## Computed degree of spin polarisation near the Fermi level and net spin moment per atom for a set of crystals of two elements

Calculations with LDA in VASP give the degree of spin polarisation near the Fermi level and net spin moment per atom of the 8 crystals of two elements listed below. All calculations start from structures that had been relaxed with PBEsol. The mean atomic mass in the table follows from the formula alone and needs no calculation.

| crystal | mean atomic mass (u) | degree of spin polarisation (%) | net moment per atom (μB) |
|---|---|---|---|
| MnFe5 (P2/m) | 55.7 | 37.61 | 1.8 |
| Fe2B (I4/mcm) | 40.8 | 3.97 | 0.9 |
| Ni7Pt (C2/m) | 75.7 | 71.32 | 0.6 |
| Co3Cu (P-6m2) | 60.1 | 58.85 | 1.1 |
| Ni7Pd (C2/m) | 64.7 | 77.75 | 0.6 |
| MnBe3 (Cu3Au type) | 20.5 | 59.44 | 0.2 |
| CoPd (WC type) | 82.7 | 73.59 | 1.1 |
| Co5Cu (P-62m) | 59.7 | 59.16 | 1.3 |

Of all entries, Ni7Pd shows the highest degree of spin polarisation near the Fermi level and Fe2B the lowest degree of spin polarisation near the Fermi level. There is a tendency for the degree of spin polarisation near the Fermi level to be higher in crystals whose mean atomic mass is higher. MnFe5 and MnBe3 go against the tendency. With 55.7 u against 20.5 u, the mean atomic mass of MnFe5 is higher, while its degree of spin polarisation near the Fermi level, 37.61 %, is lower than that of MnBe3, 59.44 %.